Calculations with MACE-MPA-0 in MACE 0.3.16 were carried out for 10 point defects in crystals that contain selenium, and the resulting distance to the site's neighbours and substitution energy are tabulated below.

| crystal | crystal structure | defect | mean distance to neighbours (Å) | substitution energy (eV) |
|---|---|---|---|---|
| GeSb2Te3Se | – | Pb-doped, sheet, cell of 28 atoms | 3.19 | -0.387 |
| TiSn2Se6 | – | I-doped, sheet, cell of 27 atoms | 3.18 | -0.319 |
| Cd3TeSeS | P3m1 | Cl-doped, cell of 36 atoms | 2.95 | -0.142 |
| GaInSe2 | – | Pb-doped, sheet, cell of 32 atoms | 2.86 | 0.850 |
| ZrSe2 | – | Sc-doped, sheet, cell of 36 atoms | 2.75 | 0.083 |
| AlCuGeSe4 | I-4 | Hg-doped, cell of 35 atoms | 2.68 | 2.026 |
| Nb3ReSe8 | – | W-doped, sheet, cell of 36 atoms | 2.58 | 0.360 |
| ZnHg3Se2S2 | Pmm2 | As-doped, cell of 32 atoms | 2.54 | 0.966 |
| Zn4BeTe2Se3 | Imm2 | Al-doped, cell of 30 atoms | 2.54 | 0.265 |
| ZnSe | wurtzite | C-doped, cell of 36 atoms | 2.05 | 4.976 |

Crystals with a higher substitution energy tend to have a smaller distance to the site's neighbours. Hg-doped AlCuGeSe4 does not follow this tendency. Compared with Al-doped Zn4BeTe2Se3, it has the higher substitution energy (2.026 eV against 0.265 eV), but the larger distance to the site's neighbours (2.68 Å against 2.54 Å).

A distance to the site's neighbours of 3.19 Å is calculated for Pb-doped GeSb2Te3Se, the largest value in the table. The smallest, 2.05 Å, belongs to C-doped ZnSe. The mean distance to the site's neighbours is 2.38 Å for the 3 crystals that contain zinc and 2.88 Å for all others in the table.

The energies listed are for neutral defects. Atoms are taken as exchanged with the pure elements.